Distance to the site's neighbours and change in volume per atom of point defects in crystals that contain titanium

Below are 10 point defects in crystals that contain titanium. Their distance to the site's neighbours and change in volume per atom were calculated using PBE as implemented in the unnamed plane-wave code.

```json
[
  {"crystal": "BaSrHfTiO6", "crystal structure": "F-43m", "defect": "Y-doped, cell of 40 atoms", "mean distance to neighbours (Å)": 2.74, "change in volume (%)": -1.263},
  {"crystal": "Ti2AlGa", "crystal structure": "Pmmm", "defect": "Zn-doped, cell of 32 atoms", "mean distance to neighbours (Å)": 2.82, "change in volume (%)": -0.260},
  {"crystal": "Ba3HfTi2O9", "crystal structure": "Pmm2", "defect": "Pb-doped, cell of 30 atoms", "mean distance to neighbours (Å)": 2.95, "change in volume (%)": -0.057},
  {"crystal": "Ba2SrTi3O9", "crystal structure": "Pmm2", "defect": "8.33% Ta", "mean distance to neighbours (Å)": 1.98, "change in volume (%)": -0.005},
  {"crystal": "TiSi2", "crystal structure": "Fddd", "defect": "As-doped, +2.4% biaxial strain in the (001) plane, cell of 36 atoms", "mean distance to neighbours (Å)": 2.75, "change in volume (%)": 0.050},
  {"crystal": "HfTiPb2O6", "crystal structure": "I4mm", "defect": "12.5% Bi", "mean distance to neighbours (Å)": 2.63, "change in volume (%)": 0.100},
  {"crystal": "Ti3MoSi8", "crystal structure": "Imm2", "defect": "Mg-doped, cell of 60 atoms", "mean distance to neighbours (Å)": 2.72, "change in volume (%)": 0.782},
  {"crystal": "Mg2TiGeO6", "crystal structure": "R3", "defect": "N-doped, cell of 40 atoms", "mean distance to neighbours (Å)": 2.10, "change in volume (%)": 0.806},
  {"crystal": "TiCoNiSi6", "crystal structure": "P3m1", "defect": "16.7% Ga", "mean distance to neighbours (Å)": 2.61, "change in volume (%)": 2.793},
  {"crystal": "TiRuO4", "crystal structure": "Cmmm", "defect": "12.5% N", "mean distance to neighbours (Å)": 1.95, "change in volume (%)": 3.310}
]
```

The distance to the site's neighbours ranges from 1.95 Å for TiRuO4 with 12.5% N to 2.95 Å for Pb-doped Ba3HfTi2O9. In most cases a crystal with a larger distance to the site's neighbours has a smaller change in volume per atom.

One exception is Mg-doped Ti3MoSi8, whose distance to the site's neighbours of 2.72 Å is larger than the 1.98 Å of Ba2SrTi3O9 with 8.33% Ta, whilst its change in volume per atom, 0.782 %, is larger than -0.005 %. Of the crystals listed, 3 contain hafnium. Their mean distance to the site's neighbours is 2.77 Å, compared with 2.42 Å for the rest.